Table of lattice parameter c, volume per atom and density for crystals of the NiAs type

The table below lists the lattice parameter c, volume per atom and density of 9 crystals of the NiAs type, all calculated with WC in SIESTA 5.4.2.

| crystal | c (Å) | volume per atom (Å³) | density (g/cm³) |
|---|---|---|---|
| GaN | 5.096 | 9.9 | 7.03 |
| InAu | 5.624 | 22.2 | 11.65 |
| MoN | 5.657 | 9.9 | 9.23 |
| ZnS | 5.879 | 16.4 | 4.93 |
| MnSe | 6.158 | 18.6 | 5.97 |
| TiS | 6.423 | 14.5 | 4.58 |
| HfSi | 6.628 | 19.6 | 8.77 |
| ZrSi | 6.828 | 20.2 | 4.91 |
| MgTe | 6.873 | 26.5 | 4.76 |

The lattice parameter c runs from 5.096 Å for GaN up to 6.873 Å for MgTe. On the whole, density goes down as lattice parameter c goes up: where the lattice parameter c is larger, the density tends to be lower. Compare HfSi and ZnS: HfSi has a lattice parameter c of 6.628 Å and ZnS one of 5.879 Å, so HfSi has the larger lattice parameter c. Its density is higher, though: 8.77 g/cm³ for HfSi, 4.93 g/cm³ for ZnS.